The table below lists the change in volume per atom and maximum gap near the Fermi level of 7 chlorine-doped crystals. All values were calculated with GFN1-xTB in tblite 0.8.0.

| crystal | crystal structure | defect | change in volume (%) | max. gap near the Fermi level (eV) |
|---|---|---|---|---|
| ZrSe2 | CdI2 type | Cl-doped, +0.75% biaxial strain in the (0001) plane, cell of 27 atoms | 0.21 | 0.36 |
| W2SeS3 | P-6m2 | Cl-doped, cell of 36 atoms | 0.44 | 0.58 |
| BAs | zinc blende | Cl-doped, cell of 54 atoms | 1.66 | 0.73 |
| WSeS | R3m | Cl-doped, cell of 36 atoms | 0.11 | 1.14 |
| WS2 | P6_3/mmc | Cl-doped, +2% biaxial strain in the (0001) plane, cell of 24 atoms | 0.67 | 1.25 |
| AgBr | wurtzite | Cl-doped, cell of 48 atoms | -0.53 | 2.61 |
| BN | zinc blende | Cl-doped, cell of 32 atoms | 8.33 | 5.01 |

The change in volume per atom and the maximum gap near the Fermi level appear to vary independently of each other within this set.